The table lists the mean nearest-neighbour distance, density and effective electron mass of 17 crystals that contain antimony, calculated with r2SCAN in VASP 6.6.1.

| crystal | mean nearest-neighbour distance (Å) | density (g/cm³) | electron mass (mₑ) |
|---|---|---|---|
| Hf4CoIr3Sb4 (P-43m) | 2.6615 | 12.6 | 1.71 |
| LuPb2SbO6 (P4/mmm) | 2.1745 | 9.4 | 0.42 |
| ZrCoSb (half-Heusler) | 2.6264 | 8.1 | 1.64 |
| Hf2Sb2O7 (Fd-3m) | 2.1227 | 8.1 | 0.49 |
| BiSbO3 (R-3) | 2.1012 | 7.9 | 0.72 |
| K2NbSbO6 (Pmm2) | 2.1242 | 5.1 | 0.27 |
| AgSbS2 (C2/c) | 2.4553 | 5.0 | 0.60 |
| ZnAlSbTe (R3m) | 2.6386 | 4.9 | 0.14 |
| GaAlSb2 (Pmn2_1) | 2.6619 | 4.8 | 0.16 |
| Cs3Sb (Fm-3m) | 3.9978 | 4.4 | 0.19 |
| Al3Sb2P (Imm2) | 2.4789 | 3.8 | 0.37 |
| SrCa2Sb2 (P-3m1) | 3.1939 | 3.7 | 0.60 |
| Al4SbAs2P (I-4) | 2.4484 | 3.6 | 0.29 |
| K3SbSe4 (R3c) | 2.7918 | 3.5 | 0.74 |
| Ca6SbAsN2 (Fm-3m) | 2.6031 | 3.5 | 0.25 |
| Al4SbAsP2 (Pm) | 2.4201 | 3.3 | 0.31 |
| Na3SbSeS3 (R3m) | 2.5764 | 3.2 | 0.82 |

The largest effective electron mass is found for Hf4CoIr3Sb4, the smallest effective electron mass for ZnAlSbTe. The data give no consistent trend linking effective electron mass to density. The 5 crystals that contain aluminium have a mean effective electron mass of 0.25 mₑ, against 0.70 mₑ for the remainder.